Calculated mean nearest-neighbour distance and band gap of sheets that contain platinum

This table lists the mean nearest-neighbour distance and band gap of 11 sheets that contain platinum. All values were calculated with PBEsol in VASP 6.6.1.

```
crystal        mean nearest-neighbour distance (Å)  band gap (eV)
HfPtTe2S2                                    2.512            0.0
TiPtTe2Se2                                   2.555            0.0
Nb2Pt2Te4Se3S                                2.553            0.0
Pt3Te2Se2S2                                  2.461            0.8
TaPtTe2Se2                                   2.583            0.0
NbPtTe2Se2                                   2.585            0.0
Pt4Te4SeS3                                   2.516            0.9
VPtTe2Se2                                    2.513            0.0
HfPt3Te2Se3S3                                2.478            0.2
Pt4TeSe3S4                                   2.444            1.3
Pd2PtSeS5                                    2.381            1.3
```

- The mean nearest-neighbour distance ranges from 2.381 Å for Pd2PtSeS5 to 2.585 Å for NbPtTe2Se2.
- The mean nearest-neighbour distance and the band gap mostly move in opposite directions: a larger mean nearest-neighbour distance usually comes with a smaller band gap.
- Pt4Te4SeS3 and HfPtTe2S2 go against this tendency. Pt4Te4SeS3 has the larger mean nearest-neighbour distance of the two (2.516 Å against 2.512 Å), yet its band gap (0.9 eV) is larger than that of HfPtTe2S2 (0.0 eV).
- The mean nearest-neighbour distance is almost the same for Pt4Te4SeS3 (2.516 Å) and VPtTe2Se2 (2.513 Å), yet the band gap differs clearly, 0.9 eV against 0.0 eV.